# Table of elastic constant C11, Fermi velocity and shear modulus for crystals with the rock-salt structure

For 17 crystals with the rock-salt structure, the table gives the elastic constant C11, Fermi velocity and shear modulus as calculated with PBEsol in VASP 6.6.1. The mean atomic mass does not come from the calculations. It follows from the formula.

| crystal | mean atomic mass (u) | C11 (GPa) | mean Fermi velocity (×10⁵ m/s) | shear modulus (GPa) |
|---|---|---|---|---|
| InSe | 96.9 | 84.59 | 8.8 | 15 |
| InS | 73.4 | 85.26 | 7.9 | 15 |
| MnSe | 67.0 | 134.64 | 5.6 | 38 |
| LaSb | 130.3 | 143.60 | 5.2 | 31 |
| GeSb | 97.2 | 173.70 | 14.3 | 37 |
| YTe | 108.3 | 177.79 | 7.9 | 25 |
| SiGe | 50.4 | 192.80 | 13.9 | 29 |
| AlP | 29.0 | 206.72 | 6.6 | 48 |
| InC | 63.4 | 243.83 | 7.9 | 64 |
| GdS | 94.7 | 247.47 | 4.6 | 54 |
| ZrSb | 106.5 | 255.21 | 6.0 | 41 |
| SmO | 83.2 | 266.45 | 0.6 | 75 |
| TiAs | 61.4 | 307.95 | 4.5 | 68 |
| NiS | 45.4 | 311.04 | 7.0 | 55 |
| TaGe | 126.8 | 407.79 | 6.0 | 66 |
| HfB | 94.7 | 426.08 | 6.9 | 92 |
| TiB | 29.3 | 442.65 | 5.8 | 84 |

On average, the shear modulus is 31 GPa for the 3 crystals that contain indium and 53 GPa for the others. Where the elastic constant C11 is higher, the shear modulus tends to be higher too. Compare YTe and MnSe. The elastic constant C11 of YTe is higher, 177.79 GPa against 134.64 GPa, but its shear modulus is lower: 25 GPa against 38 GPa.